## Progress table: ionisation energy and electron affinity of sheets that contain sulfur

The table below lists the ionisation energy and electron affinity I have calculated so far for 6 sheets that contain sulfur, using LDA in Quantum ESPRESSO 7.5. The crystal structures used here had already been relaxed with PBEsol before I ran these calculations.

```
crystal     ionisation energy (eV)  electron affinity (eV)
InS                          6.606                    4.79
ZrHf4TiS12                   6.393                    5.70
Hf2TiS6                      6.269                    5.80
HfPtS4                       6.251                    5.05
ZrS3                         6.105                    5.16
TiS3                         5.579                    5.39
```

I looked for a trend between electron affinity and ionisation energy but found none that is clear in these data. The ionisation energy ranges from 5.579 eV for TiS3 to 6.606 eV for InS.